### Selected crystals of two elements and their calculated transverse speed of sound and mean nearest-neighbour distance

Calculations with PET-OMat-S in UPET 0.3.1 provided the transverse speed of sound and mean nearest-neighbour distance of the 11 crystals of two elements collected in the following table.

| crystal | structure | transverse speed of sound (km/s) | mean nearest-neighbour distance (Å) |
|---|---|---|---|
| CuRh | Cm | 2.47 | 2.62 |
| CuRu3 | Pmm2 | 3.15 | 2.61 |
| TaNb | CsCl type | 1.21 | 2.87 |
| PdRh3 | Cu3Au type | 2.94 | 2.73 |
| Al6Co | Immm | 3.15 | 2.65 |
| Al3Mo5 | I4/mcm | 3.50 | 2.58 |
| MnPd4 | I4/mmm | 2.13 | 2.71 |
| Te5Se3 | I4/mmm | 1.46 | 3.01 |
| Co7Ir | Fmmm | 2.92 | 2.48 |
| AlAs | rock salt | 2.95 | 2.65 |
| MoB | I4_1/amd | 4.41 | 2.10 |

The transverse speed of sound and the mean nearest-neighbour distance vary largely in opposite directions: a higher transverse speed of sound usually coincides with a smaller mean nearest-neighbour distance. Al6Co and Co7Ir do not follow the tendency. The transverse speed of sound is 3.15 km/s for Al6Co and 2.92 km/s for Co7Ir, so higher for Al6Co, while the mean nearest-neighbour distance of Al6Co (2.65 Å) is larger than that of Co7Ir (2.48 Å). The values of the transverse speed of sound span the interval between 1.21 km/s, found for TaNb, and 4.41 km/s, found for MoB.